The electron affinity, minimum direct gap and ionisation energy of 8 films that contain oxygen are listed below. They were computed with SIESTA, using LDA. These calculations start from structures relaxed with HSE06.

| crystal | crystal structure | film | electron affinity (eV) | minimum direct gap (eV) | ionisation energy (eV) |
|---|---|---|---|---|---|
| K2Ge2Pb2O7(10-10) | P-3 | 15.0 Å | 2.28 | 2.392 | 4.666 |
| Li3AlGa2O6(010) | Cm | 4.6 Å | 4.15 | 2.383 | 6.426 |
| Ga2O3(010) | Pbcn | 7.5 Å | 5.87 | 0.950 | 6.819 |
| ZrGeO4(101) | I4_1/a | 4.4 Å | 4.02 | 3.234 | 7.115 |
| CaAl2O4(010) | P2_1/m | 5.7 Å | 1.69 | 4.001 | 5.689 |
| ZnGeO3(001) | Pnma | 7.5 Å | 5.66 | 1.486 | 7.145 |
| SrO2(100) | Cmcm | 12.9 Å | 1.27 | 2.694 | 3.922 |
| HfO2(101) | P4_2/nmc | 5.8 Å | 2.85 | 4.320 | 6.850 |

As a tendency, the electron affinity is smaller in crystals whose minimum direct gap is larger. This does not hold for every pair. Compare HfO2(101) with SrO2(100). The minimum direct gap is larger for HfO2(101) (4.320 eV) than for SrO2(100) (2.694 eV). Still, the electron affinity of HfO2(101) is larger, at 2.85 eV against 1.27 eV. At the top of the range in minimum direct gap stands HfO2(101), with 4.320 eV. At the bottom stands Ga2O3(010), with 0.950 eV.